# Results for crystals of two elements: density of states near the Fermi level and mean nearest-neighbour distance

The values of density of states near the Fermi level and mean nearest-neighbour distance shown here for 16 crystals of two elements were obtained from calculations with PBE+SOC, run in VASP.

```
crystal               DOS within 0.2 eV of the Fermi level (states/eV per atom)  mean nearest-neighbour distance (Å)
HfB2 (P6/mmm)                                                             0.100                                 2.05
YP (rock salt)                                                            0.105                                 2.83
YAs (rock salt)                                                           0.110                                 2.91
HfC (rock salt)                                                           0.137                                 2.32
YSb (rock salt)                                                           0.146                                 3.10
InAg3 (Cu3Au type)                                                        0.307                                 2.99
HfN (rock salt)                                                           0.309                                 2.27
YB2 (P6/mmm)                                                              0.327                                 2.17
SiGe (NiAs type)                                                          0.367                                 2.64
In2Pt (antifluorite)                                                      0.402                                 2.80
In2O (Pn-3m)                                                              0.551                                 2.23
HfB (rock salt)                                                           0.561                                 2.42
TaW3 (Ama2)                                                               0.641                                 2.63
TiW3 (Ama2)                                                               0.879                                 2.60
GaRu (CsCl type)                                                          0.939                                 2.62
NbRu (R-3m)                                                               1.320                                 2.78
```

Knowing the mean nearest-neighbour distance of a crystal in this set says little about its density of states near the Fermi level. Within the series YP 0.105 states/eV per atom, YAs 0.110 states/eV per atom, YSb 0.146 states/eV per atom, where one element is replaced by the next one down its group, the density of states near the Fermi level increases every time.

The density of states near the Fermi level ranges from 0.100 states/eV per atom for HfB2 to 1.320 states/eV per atom for NbRu. The 4 crystals that contain yttrium have a mean density of states near the Fermi level of 0.172 states/eV per atom, compared with 0.543 states/eV per atom for the others.